### Calculated mean nearest-neighbour distance, band gap and surface energy, films that contain oxygen

Here we collect mean nearest-neighbour distance, band gap and surface energy of 10 films that contain oxygen, each value calculated with PBE using VASP.

\begin{tabular}{lrrrrr}
\hline
crystal & crystal structure & film & mean nearest-neighbour distance (Å) & band gap (eV) & surface energy (J/m²) \\
\hline
MoSO(110) & half-Heusler & 9.8 Å & 2.1582 & 0.000 & 0.0 \\
KClO4(001) & Pnma & 3.7 Å & 1.6950 & 5.403 & 0.1 \\
LiO2(001) & Pnnm & 3.9 Å & 1.5583 & 0.000 & 0.3 \\
Li2O(111) & antifluorite & 13.4 Å & 1.9998 & 2.957 & 0.5 \\
TiIrO4(010) & Cmmm & 13.0 Å & 1.9545 & 0.000 & 0.8 \\
Fe2NiNO(110) & I4mm & 7.9 Å & 1.9400 & 0.000 & 0.8 \\
MgSnO3(0001) & R-3 & 9.5 Å & 2.0087 & 2.876 & 0.9 \\
HfO2(001) & I4\_1/amd & 13.2 Å & 2.0668 & 3.543 & 1.2 \\
ZnBi2O6(001) & P4\_2/mnm & 9.9 Å & 2.0761 & 0.000 & 1.4 \\
MgO(110) & rock salt & 6.0 Å & 2.0099 & 1.933 & 2.1 \\
\hline
\end{tabular}

A close match in mean nearest-neighbour distance (2.0668 Å for HfO2(001), 2.0761 Å for ZnBi2O6(001)) goes with a clear difference in band gap (3.543 eV against 0.000 eV). In this table the mean nearest-neighbour distance and the band gap show no clear relation.